**Young's modulus, density and maximum zone-centre phonon frequency without LO shift of crystals that contain lanthanum: calculated values**

The table below lists the Young's modulus, density and maximum zone-centre phonon frequency without LO shift of 9 crystals that contain lanthanum, as they were calculated with LDA in the unnamed code.

\begin{tabular}{lrrrr}
\hline
crystal & structure & Young's modulus (GPa) & density (g/cm³) & max. phonon at Γ, no LO shift (cm⁻¹) \\
\hline
LaAl2BiO6 & P4/mmm & 346.87 & 7.973 & 718.2 \\
La2I3Br3 & Amm2 & 36.50 & 5.807 & 161.4 \\
LaCo2Ge & R-3m & 112.29 & 8.117 & 288.4 \\
La2MnCoO6 & Fm-3m & 283.57 & 7.637 & 699.0 \\
BaLaZr2O6 & Fm-3m & 157.97 & 6.577 & 811.8 \\
LaYAl2O6 & P4/mmm & 370.00 & 6.244 & 819.0 \\
BaLaTi2O6 & Fm-3m & 286.10 & 6.536 & 766.6 \\
LaLuAl2O6 & P4/mmm & 364.49 & 7.741 & 853.3 \\
La2MnFeO6 & Fm-3m & 257.99 & 7.490 & 659.8 \\
\hline
\end{tabular}

As a tendency, the Young's modulus increased along with the maximum zone-centre phonon frequency without LO shift across the table. An exception was found in BaLaZr2O6 and LaAl2BiO6. Although the maximum zone-centre phonon frequency without LO shift was higher for BaLaZr2O6 (811.8 cm⁻¹) than for LaAl2BiO6 (718.2 cm⁻¹), the Young's modulus of BaLaZr2O6 was lower: 157.97 GPa against 346.87 GPa.

The maximum zone-centre phonon frequency without LO shift of BaLaZr2O6, 811.8 cm⁻¹, lay close to that of LaYAl2O6, 819.0 cm⁻¹. Their Young's modulus, on the other hand, was clearly different: 157.97 GPa against 370.00 GPa. The highest maximum zone-centre phonon frequency without LO shift in the table was that of LaLuAl2O6, 853.3 cm⁻¹, and the lowest was that of La2I3Br3, 161.4 cm⁻¹. For the 3 crystals that contain aluminium, the mean maximum zone-centre phonon frequency without LO shift was 796.8 cm⁻¹. For the rest of the table it was 564.5 cm⁻¹.